### Band gap, formation energy and mean nearest-neighbour distance of crystals of space group Imm2 that contain phosphorus: Calculated Values

For 15 crystals of space group Imm2 that contain phosphorus, the band gap, formation energy and mean nearest-neighbour distance were calculated with PBE using Quantum ESPRESSO 7.5, and the table gives the results.

```
crystal	band gap (eV)	formation energy (eV/atom)	mean nearest-neighbour distance (Å)
GaIn4As3P2	0.0	-0.251	2.58
Ta2AsP	0.0	-0.733	2.56
In7Sb4P3	0.0	-0.124	2.72
AlGa4PN4	0.0	-0.435	1.99
In5SbP4	0.0	-0.187	2.61
In3SbAsP	0.0	-0.169	2.68
In3SbP2	0.0	-0.167	2.63
In5AsP4	0.2	-0.239	2.59
In7AsP6	0.2	-0.240	2.58
Ga3SbP2	0.4	-0.296	2.43
Al2BAs2P	0.6	-0.236	2.20
Al3SbAsP	1.1	-0.385	2.49
Ga5AsP4	1.2	-0.409	2.39
AlGa3InP5	1.4	-0.417	2.41
Al5AsP4	1.5	-0.603	2.39
```

- The largest mean nearest-neighbour distance in the table belongs to In7Sb4P3, at 2.72 Å, and the smallest to AlGa4PN4, at 1.99 Å.
- The formation energy and the mean nearest-neighbour distance mostly rise together across the table.
- Compare Al2BAs2P with Ta2AsP: the formation energy is −0.236 eV/atom against −0.733 eV/atom, while the mean nearest-neighbour distance is 2.20 Å against 2.56 Å, so Al2BAs2P has the smaller mean nearest-neighbour distance despite the higher formation energy.

Not all of these crystals are necessarily makeable, and calculations like these cannot tell. Some exist only on paper.